# Computed minimum direct gaps of crystals of space group Fm-3m

This table collects calculated minimum direct gaps for 6 crystals of space group Fm-3m. The method throughout is r2SCAN+D3(BJ), and the program is GPAW 26.7.0. All structures were first relaxed with PBE. Only then were the listed properties calculated, with a different method. The mean atomic mass listed here follows from the formula alone and is not an output of the calculations.

```
crystal,mean atomic mass (u),minimum direct gap (eV)
Cs2InAgBr6,96.79,0.70
Cs2LiInBr6,86.70,2.08
Cs2PbCl6,76.19,1.72
NaLaSn2O6,49.53,2.10
LiLaSn2O6,47.93,2.21
K2SiF6,24.47,8.15
```

As a rule, crystals with a larger minimum direct gap have a lower mean atomic mass, though the tendency is not strict. One exception is Cs2LiInBr6. Its minimum direct gap is larger than that of Cs2PbCl6 (2.08 eV against 1.72 eV), yet its mean atomic mass is higher (86.70 u against 76.19 u). A mean minimum direct gap of 1.50 eV is found for the 3 crystals that contain caesium, against 4.15 eV for all other crystals in the table. Among these crystals the minimum direct gap is largest for K2SiF6 and smallest for Cs2InAgBr6, with values of 8.15 eV and 0.70 eV.